**A comparison of crystals of three elements by density and volume per atom**

I used ABINIT with PBEsol to calculate the density and volume per atom for 10 crystals of three elements. The table gives the values I obtained. Unlike the other columns, the mean atomic mass comes from the formula and not from the calculations.

| crystal | structure | density (g/cm³) | volume per atom (Å³) | mean atomic mass (u) |
|---|---|---|---|---|
| In2CO | P-6m2 | 7.0 | 15.367 | 64.41 |
| CaSiO3 | cubic perovskite | 4.3 | 9.073 | 23.23 |
| Ga2CdO4 | spinel | 6.6 | 11.427 | 45.12 |
| ScTaO4 | P-4m2 | 7.7 | 10.402 | 48.32 |
| GaAgSe2 | I-42d | 5.7 | 24.343 | 83.88 |
| Rb3TaO8 | I-42m | 4.7 | 16.521 | 47.11 |
| NaClO3 | P2_1/m | 2.5 | 14.028 | 21.29 |
| NaAgCl2 | R3m | 3.1 | 27.169 | 50.44 |
| ZnCdSe2 | P3m1 | 5.5 | 25.174 | 83.93 |
| LiCuS | P4_2/mmc | 4.1 | 13.940 | 34.18 |

There is a rough trend in the table. The crystals with a larger volume per atom usually also have a higher mean atomic mass. An example that breaks the pattern is NaClO3 compared with ScTaO4. Its volume per atom (14.028 Å³) is larger than that of ScTaO4 (10.402 Å³), and still its mean atomic mass (21.29 u) is lower than the 48.32 u of ScTaO4. At the top of the range for volume per atom is NaAgCl2 with 27.169 Å³, and at the bottom is CaSiO3 with 9.073 Å³. The mean volume per atom is 12.803 Å³ among the 6 crystals that contain oxygen and 22.657 Å³ among those that do not.